Data brief: electron affinity and band gap of films with (11-20) faces

Each row is one of 12 films with (11-20) faces. The columns give electron affinity and band gap. Every value was calculated with PBEsol, using Quantum ESPRESSO.

| crystal | crystal structure | film | electron affinity (eV) | band gap (eV) |
|---|---|---|---|---|
| CaMg2Bi2(11-20) | P-3m1 | 7.1 Å | 3.873 | 0.38 |
| Ge3C(11-20) | R3m | 3.6 Å | 4.185 | 0.49 |
| K4TeSe(11-20) | R-3m | 5.6 Å | 1.699 | 1.91 |
| ScZn2Te3H(11-20) | P-6m2 | 5.8 Å | 4.502 | 0.65 |
| Li2BrCl(11-20) | – | 8 Å, Cl at the surface | 1.940 | 5.30 |
| MgZn3CdS5(11-20) | R3m | 7.8 Å | 3.758 | 2.39 |
| Al2GaInN4(11-20) | P3m1 | 6.5 Å | 4.161 | 1.41 |
| InAgGe2O6(11-20) | R-3 | 5.2 Å | 4.836 | 0.88 |
| AlGaCu2O4(11-20) | P-3m1 | 7.3 Å | 3.763 | 0.95 |
| NbCuO3(11-20) | R-3c | 7.7 Å | 4.699 | 0.95 |
| Zn4CdSe5(11-20) | R3m | 8.1 Å | 3.985 | 1.72 |
| GaAlN2(11-20) | – | 8 Å, Ga at the surface | 3.611 | 2.15 |

Sorting by band gap roughly reverses the order by electron affinity. The crystals with a larger band gap mostly show a smaller electron affinity. The trend fails for NbCuO3(11-20) and CaMg2Bi2(11-20). By band gap, NbCuO3(11-20) is ahead: 0.95 eV against 0.38 eV. By electron affinity, the result is larger for NbCuO3(11-20): 4.699 eV against 3.873 eV. At the top of the band gap range is Li2BrCl(11-20), with 5.30 eV. At the bottom is CaMg2Bi2(11-20), with 0.38 eV.